### Elastic constant C12 and shear modulus across crystals that contain bromine, as calculated

SevenNet calculations at the SevenNet-l3i5+D3(BJ) level supplied the elastic constant C12 and shear modulus of the 11 crystals that contain bromine collected here. Unlike the other columns, the mean atomic mass comes straight from the formula rather than from the calculations.

| crystal | structure | C12 (GPa) | shear modulus (GPa) | mean atomic mass (u) |
|---|---|---|---|---|
| Pb2I3Br | P3m1 | 11 | 5 | 145.8 |
| HgBr | I4/mmm | 16 | 8 | 140.2 |
| GePbBr6 | P312 | 12 | 3 | 94.9 |
| CsKSI3Br3 | R3m | 12 | 3 | 91.6 |
| Ca2I3Br | P3m1 | 11 | 6 | 90.1 |
| LuScBr2O2 | P4mm | 44 | 24 | 68.6 |
| PBr3 | P6_3 | 4 | 4 | 67.7 |
| Li3AgBr4 | R-3m | 22 | 14 | 56.0 |
| Zr2BrN2Cl | R3m | 86 | 25 | 54.3 |
| Li6CdBr8 | Fm-3m | 20 | 16 | 52.9 |
| Na2InH4BrO4 | P4/nmm | 28 | 13 | 25.7 |

Where the elastic constant C12 is higher, the shear modulus is usually higher too. One pair that goes against it is GePbBr6 and Pb2I3Br. Although GePbBr6 has the higher elastic constant C12, 12 GPa compared with 11 GPa, its shear modulus of 3 GPa is lower than the 5 GPa of Pb2I3Br. The same holds for CsKSI3Br3 compared with Ca2I3Br. Although CsKSI3Br3 has a higher elastic constant C12 (12 GPa versus 11 GPa), its shear modulus of 3 GPa is lower than the value of 6 GPa for Ca2I3Br. No other crystal in the table reaches the elastic constant C12 of Zr2BrN2Cl, 86 GPa, and none falls below that of PBr3, 4 GPa.